### Calculated volume per atom and degree of spin polarisation near the Fermi level for crystals of two elements

The table lists the volume per atom and degree of spin polarisation near the Fermi level of 12 crystals of two elements, calculated with vdW-DF-cx in SIESTA 5.4.2. The mean atomic mass column is taken from the formulas rather than computed.

```
crystal   structure  volume per atom (Å³)  degree of spin polarisation (%)  mean atomic mass (u)
MnAu2        I4/mmm                  16.2                             2.56                   150
Fe3Pd    Cu3Au type                  12.4                            68.95                    68
Ni3Pt    Cu3Au type                  11.8                            61.99                    93
CoCu2        I4/mmm                  11.2                            61.84                    62
HfV       CsCl type                  17.6                            20.60                   115
Co7Rh          Fmmm                  11.0                            55.61                    64
In2Co3        P-3m1                  15.5                            48.56                    81
ZrV            Cmmm                  17.5                             3.93                    71
CrO2       P4_2/mnm                   9.4                           100.00                    28
FeRh      CsCl type                  13.2                            80.80                    79
FeIr3    Cu3Au type                  13.6                            28.47                   158
TiSi2      fluorite                  17.6                            16.64                    35
```

Crystals with a larger volume per atom tend to have a lower degree of spin polarisation near the Fermi level. Compare FeRh and Co7Rh: FeRh has the larger volume per atom, 13.2 Å³ against 11.0 Å³, yet its degree of spin polarisation near the Fermi level of 80.80 % is higher than the 55.61 % found for Co7Rh. Of all entries, CrO2 has the highest degree of spin polarisation near the Fermi level, at 100.00 %, and MnAu2 the lowest, at 2.56 %.